Below are the mean nearest-neighbour distance and density of states near the Fermi level of 9 crystals that contain tantalum. None of these numbers comes from experiment. They were all calculated in the unnamed code at the r2SCAN+SOC level.

| crystal | mean nearest-neighbour distance (Å) | DOS within 0.2 eV of the Fermi level (states/eV per atom) |
|---|---|---|
| Ta3Au (Pm-3n) | 2.6786 | 1.28 |
| Ta3AgPtW3 (Pmmm) | 2.7715 | 0.74 |
| Ta2Nb2CN3 (P3m1) | 2.2261 | 0.49 |
| TaNbN2 (P4/mmm) | 2.1988 | 0.45 |
| TaNbMo4 (Cmmm) | 2.7458 | 0.41 |
| TaMoN2 (Pmm2) | 2.1922 | 0.37 |
| TaSi2C3 (P3m1) | 1.9308 | 0.34 |
| Ta2VCN2 (Pm) | 2.0572 | 0.27 |
| TaN (P-62m) | 2.0807 | 0.09 |

Which crystal has the highest density of states near the Fermi level? It is Ta3Au, at 1.28 states/eV per atom. The lowest belongs to TaN, at 0.09 states/eV per atom. There is a trend here. As the mean nearest-neighbour distance goes up, the density of states near the Fermi level tends to go up too. Expect some exceptions. Here is a case that breaks the rule. TaNbMo4 has a mean nearest-neighbour distance of 2.7458 Å, Ta2Nb2CN3 one of 2.2261 Å. So the mean nearest-neighbour distance is larger for TaNbMo4. Its density of states near the Fermi level is 0.41 states/eV per atom, though, and that is lower than 0.49 states/eV per atom for Ta2Nb2CN3. Split the table in two. The 5 crystals that contain nitrogen have a mean density of states near the Fermi level of 0.33 states/eV per atom. The others have a mean of 0.69 states/eV per atom.